We calculated the mean nearest-neighbour distance, density and minimum direct gap of 8 crystals of space group R3m that contain arsenic with PBE+D4 in CP2K and give the results in the table. The mean atomic mass needs no calculation of the crystal. It is fixed by the chemical formula.

| crystal | mean nearest-neighbour distance (Å) | density (g/cm³) | mean atomic mass (u) | minimum direct gap (eV) |
|---|---|---|---|---|
| Al4SbAsP2 | 2.415 | 3.32 | 46 | 0.7 |
| Al3Ga4As6P | 2.435 | 4.43 | 60 | 0.8 |
| B4SbAsP2 | 1.997 | 4.64 | 38 | 1.8 |
| AlInAs2 | 2.513 | 4.71 | 73 | 0.4 |
| Ga2AsP | 2.385 | 4.73 | 61 | 0.9 |
| AlGa2InAs4 | 2.480 | 4.95 | 73 | 0.2 |
| B2SbAs | 2.117 | 5.73 | 55 | 1.5 |
| As2Te2S | 2.731 | 6.00 | 87 | 0.4 |

The mean nearest-neighbour distance and the minimum direct gap tend to run against each other. A larger mean nearest-neighbour distance usually comes with a smaller minimum direct gap. This does not hold for As2Te2S against AlGa2InAs4. With 2.731 Å its mean nearest-neighbour distance is larger than the 2.480 Å of AlGa2InAs4, but its minimum direct gap is larger: 0.4 eV compared with 0.2 eV. The mean nearest-neighbour distance ranges from 1.997 Å for B4SbAsP2 up to 2.731 Å for As2Te2S.